# Calculated band gap, volume per atom and lattice parameter c of crystals with the rutile structure

Calculated values (rev-vdW-DF2, VASP 6.6.1) of the band gap, volume per atom and lattice parameter c are tabulated for 15 crystals with the rutile structure.

| crystal | band gap (eV) | volume per atom (Å³) | c (Å) |
|---|---|---|---|
| SiO2 | 5.29 | 7.94 | 2.69 |
| TiH2 | 0.00 | 8.08 | 3.07 |
| CuO2 | 0.00 | 9.60 | 2.98 |
| SnO2 | 0.77 | 12.40 | 3.23 |
| GeF2 | 2.94 | 15.84 | 3.56 |
| SiSe2 | 0.00 | 21.57 | 3.62 |
| FeBr2 | 0.00 | 24.29 | 3.77 |
| MgGe2 | 0.00 | 25.25 | 5.25 |
| CrBr2 | 0.00 | 25.59 | 3.80 |
| MnBr2 | 0.93 | 26.63 | 3.92 |
| TeCl2 | 0.74 | 37.93 | 3.74 |
| SrBr2 | 4.26 | 38.80 | 4.65 |
| TeBr2 | 0.64 | 40.57 | 3.87 |
| SeI2 | 0.71 | 40.71 | 3.90 |
| TeI2 | 0.51 | 47.17 | 4.09 |

The lattice parameter c ranges from 2.69 Å for SiO2 to 5.25 Å for MgGe2. Crystals with a larger lattice parameter c mostly have a larger volume per atom as well. MgGe2 and TeBr2 run against this. MgGe2 has the larger lattice parameter c (5.25 Å against 3.87 Å), but its volume per atom, 25.25 Å³, is smaller than the 40.57 Å³ of TeBr2. A mean lattice parameter c of 2.97 Å is found for the 3 crystals that contain oxygen, against 3.94 Å for the rest. With only one element changing down its group, the lattice parameter c increases throughout: TeCl2 3.74 Å, TeBr2 3.87 Å, TeI2 4.09 Å.